Listed are 15 films with (10-10) faces. For each, work function and density of states near the Fermi level were calculated with LDA, using SIESTA 5.4.2. Before the property calculations, each structure was relaxed with PBE.

```
crystal          crystal structure                    film  work function (eV)  DOS within 0.2 eV of the Fermi level (states/eV per atom)
BaCu(10-10)               P6_3/mmc                   7.8 Å               1.844                                                        0.7
RbC8(10-10)                 P6/mmm                  17.2 Å               2.608                                                        0.4
NbN(10-10)               NiAs type                   5.2 Å               3.230                                                        0.8
ZrTiN2(10-10)                 R-3m                   5.4 Å               3.594                                                        0.6
TaNb2N3(10-10)                   –  8 Å, Ta at the surface               3.779                                                        0.5
ZrHfC2(10-10)                 R-3m                   5.7 Å               3.918                                                        0.6
TiNb2CN2(10-10)              P-3m1                  10.7 Å               3.965                                                        0.4
Nb4W2C3(10-10)                   –   8 Å, W at the surface               3.965                                                        0.8
NbC(10-10)                P6_3/mmc                  12.8 Å               4.011                                                        0.5
SrCu4As2(10-10)               R-3m                   4.9 Å               4.032                                                        0.6
Ta2NbN3(10-10)               P-62c                   4.5 Å               4.377                                                        0.9
FeNi(10-10)                   R-3m                   5.1 Å               4.593                                                        1.1
FeTe(10-10)              NiAs type                   3.6 Å               4.692                                                        1.8
PdTe2(10-10)             CdI2 type                  14.2 Å               4.992                                                        0.4
GaSe(10-10)              NiAs type                   9.8 Å               5.111                                                        0.3
```

Work function: maximum 5.111 eV for GaSe(10-10), minimum 1.844 eV for BaCu(10-10). Density of states near the Fermi level and work function show no clear relation in this table.